Calculated mean nearest-neighbour distance and band gap for a set of sheets that contain selenium

Below are 10 sheets that contain selenium with their mean nearest-neighbour distance and band gap. The values were calculated with PBE, using VASP.

| crystal | mean nearest-neighbour distance (Å) | band gap (eV) |
|---|---|---|
| TaSe2 | 2.612 | 0.0 |
| Ta2PtSe4S2 | 2.485 | 0.0 |
| TaBiSe2S2 | 2.587 | 0.0 |
| Nb2PdSe6 | 2.547 | 0.0 |
| Ga4Bi2Te3Se6 | 2.662 | 0.0 |
| CrSe2 | 2.491 | 0.0 |
| Nb2PdSeS5 | 2.428 | 0.0 |
| Zr2Hf2Te3Se3S2 | 2.650 | 0.2 |
| InSb3Te3SeS2 | 2.778 | 0.6 |
| SnPb3Te2Se2 | 2.902 | 0.9 |

Crystals with a larger band gap mostly have a larger mean nearest-neighbour distance as well, though not without exceptions. Not every pair follows the tendency. Zr2Hf2Te3Se3S2 has a larger band gap than Ga4Bi2Te3Se6 (0.2 eV against 0.0 eV), yet its mean nearest-neighbour distance of 2.650 Å is smaller than the 2.662 Å of Ga4Bi2Te3Se6.